Table of band gaps for crystals that contain germanium

This table gives band gaps for 10 crystals that contain germanium. The values are not measured. They were calculated with G0W0@r2SCAN, using VASP. The structures used here are not relaxed with the same method. They were relaxed earlier with HSE06. The mean atomic mass follows from the chemical formula alone, so it is not a calculated result.

| crystal | structure | mean atomic mass (u) | band gap (eV) |
|---|---|---|---|
| Li8GeSnO8 | Amm2 | 20.8 | 6.071 |
| MgGeO3 | Cmcm | 29.0 | 5.545 |
| ZrSiGeSnO8 | I-4m2 | 36.6 | 5.293 |
| Si3Ge3N8 | R3 | 29.6 | 5.164 |
| Si3Ge3N8 | C2 | 29.6 | 4.976 |
| ZnGeO3 | R-3 | 37.2 | 4.752 |
| MgGeP2 | I-42d | 39.7 | 2.208 |
| MgBeGe2P4 | I-4 | 37.8 | 2.084 |
| Ti4NiPt3Ge4 | P-43m | 93.8 | 1.089 |
| Ti2NiPtGe2 | P-4m2 | 82.5 | 0.793 |

Among these crystals, the band gap ranges from 0.793 eV for Ti2NiPtGe2 to 6.071 eV for Li8GeSnO8. In general, the mean atomic mass is lower where the band gap is larger, although there are exceptions.

Compare ZrSiGeSnO8 and Si3Ge3N8 (C2). ZrSiGeSnO8 has the larger band gap, 5.293 eV against 4.976 eV. Its mean atomic mass, however, is higher: 36.6 u against 29.6 u. If we take the 4 crystals that contain oxygen, their average band gap is 5.415 eV. The remaining crystals average 2.719 eV.